### Table of elastic constant C44, minimum direct gap and Young's modulus for crystals that contain potassium

The table below lists the elastic constant C44, minimum direct gap and Young's modulus of 10 crystals that contain potassium, all calculated with r2SCAN in the unnamed code.

| crystal | structure | C44 (GPa) | minimum direct gap (eV) | Young's modulus (GPa) |
|---|---|---|---|---|
| K2TaVO6 | Fm-3m | 120.7 | 0.965 | 312 |
| KLaSn2O6 | Fm-3m | 90.5 | 2.295 | 252 |
| KLaZr2O6 | P4/mmm | 72.4 | 3.821 | 228 |
| KLaHfO4 | P4/nmm | 37.1 | 3.980 | 116 |
| KCdF3 | cubic perovskite | 14.8 | 5.692 | 64 |
| K2ZnCdSb2 | P-6m2 | 11.7 | 0.230 | 44 |
| K3NaTe2O8 | P-3m1 | 9.7 | 3.302 | 40 |
| K2InAgCl6 | Fm-3m | 7.3 | 1.548 | 28 |
| KNa2AgO2 | I4mm | 0.8 | 2.638 | 22 |
| KNa2CuO2 | I4mm | 0.3 | 2.348 | 21 |

The order by Young's modulus and the order by elastic constant C44 match completely here. K2TaVO6 has the highest Young's modulus in the table at 312 GPa, and KNa2CuO2 the lowest at 21 GPa.